For 7 crystals with the rock-salt structure, the density and lattice parameter a were calculated with PBEsol+D3(BJ), using GPAW, and the results are collected in the following table. The column of mean atomic mass is obtained from the formula of each crystal rather than from the calculations.

| crystal | density (g/cm³) | mean atomic mass (u) | a (Å) |
|---|---|---|---|
| KCl | 2.2 | 37.3 | 6.124 |
| KF | 2.8 | 29.0 | 5.193 |
| LiF | 2.8 | 13.0 | 3.932 |
| NaF | 3.0 | 21.0 | 4.545 |
| AgCl | 6.1 | 71.7 | 5.378 |
| SnTe | 6.9 | 123.2 | 6.183 |
| CdO | 8.5 | 64.2 | 4.651 |

SnTe stands at the upper end of the range, with a lattice parameter a of 6.183 Å, and LiF at the lower end, with 3.932 Å. The lattice parameter a and the mean atomic mass rise together in most cases, though not in every pair of crystals.

KCl departs from this tendency. Its lattice parameter a is larger than that of AgCl (6.124 Å against 5.378 Å), yet its mean atomic mass is lower (37.3 u against 71.7 u). The series LiF 3.932 Å, NaF 4.545 Å, KF 5.193 Å, in which one element descends its group, shows a lattice parameter a that increases throughout. A mean lattice parameter a of 4.557 Å is found for the 3 crystals that contain fluorine, as against 5.584 Å for the rest of the table.